Films that contain calcium: work function and density of states near the Fermi level

Each row gives one of 14 films that contain calcium. The columns hold the work function and density of states near the Fermi level, as calculated with PBEsol in CP2K.

| crystal | crystal structure | film | work function (eV) | DOS within 0.2 eV of the Fermi level (states/eV per atom) |
|---|---|---|---|---|
| CaAlSi(11-20) | P-6m2 | 4.2 Å | 3.7 | 1.16 |
| Ca3Au(100) | Pnma | 11.7 Å | 2.8 | 0.78 |
| Ca3ZnAg2(001) | – | 14 Å, Zn at the surface | 3.1 | 0.71 |
| Ca3GaAg2(001) | – | 14 Å, Ga at the surface | 3.2 | 0.62 |
| CaAg(001) | – | 14 Å, Ag at the surface | 3.1 | 0.62 |
| CaCo2As2(101) | I4/mmm | 7.4 Å | 4.4 | 0.60 |
| Ca3Ag2Au(001) | – | 14 Å, Au at the surface | 3.1 | 0.60 |
| Sr4Ca6N5(11-20) | – | 9 Å, Sr at the surface | 2.0 | 0.39 |
| Ba4Ca6N5(11-20) | – | 9 Å, Ba at the surface | 1.9 | 0.35 |
| Ca2N(11-20) | – | 9 Å, Ca at the surface | 2.2 | 0.34 |
| Ca3La2Si10(11-20) | – | 10 Å, La at the surface | 3.9 | 0.33 |
| CaAl2Si2(11-20) | P-3m1 | 6.2 Å | 4.4 | 0.29 |
| CaSi2(11-20) | – | 10 Å, Ca at the surface | 4.0 | 0.27 |
| CaGaN(100) | P4/nmm | 8.8 Å | 3.2 | 0.19 |

Knowing the density of states near the Fermi level of a crystal in this table says little about its work function. Averaged over the 4 crystals that contain nitrogen, the work function is 2.3 eV. Averaged over all others, it is 3.6 eV.